# Crystals that contain germanium, computed mean nearest-neighbour distance, density and minimum direct gap

For 10 crystals that contain germanium, mean nearest-neighbour distance, density and minimum direct gap were calculated with r2SCAN, using the unnamed code. The results are tabulated below.

| crystal | mean nearest-neighbour distance (Å) | density (g/cm³) | minimum direct gap (eV) |
|---|---|---|---|
| ZnGeO3 (R-3) | 1.896 | 6.3 | 3.36 |
| MgGeP2 (Pna2_1) | 2.372 | 3.0 | 1.93 |
| Si4GeC5 (I-4m2) | 1.897 | 3.8 | 1.94 |
| Sc2GeTe (I-42d) | 2.685 | 3.8 | 0.72 |
| In2Ge2O7 (Fd-3m) | 1.946 | 7.0 | 2.13 |
| GeO2 (C222_1) | 1.731 | 3.6 | 4.27 |
| Ge4Se7S (C2) | 2.337 | 4.4 | 2.32 |
| SiGe2 (P3m1) | 2.408 | 4.4 | 1.05 |
| ZnGeN2 (Pna2_1) | 1.898 | 6.1 | 2.30 |
| ScGeSe2I (I-4m2) | 2.693 | 4.4 | 1.10 |

Crystals with a larger mean nearest-neighbour distance mostly have a smaller minimum direct gap. Ge4Se7S and Si4GeC5 go against this tendency. Ge4Se7S has the larger mean nearest-neighbour distance (2.337 Å against 1.897 Å), yet its minimum direct gap is larger: 2.32 eV against 1.94 eV. For the 3 crystals that contain oxygen, the mean minimum direct gap comes to 3.25 eV. The other crystals give 1.62 eV.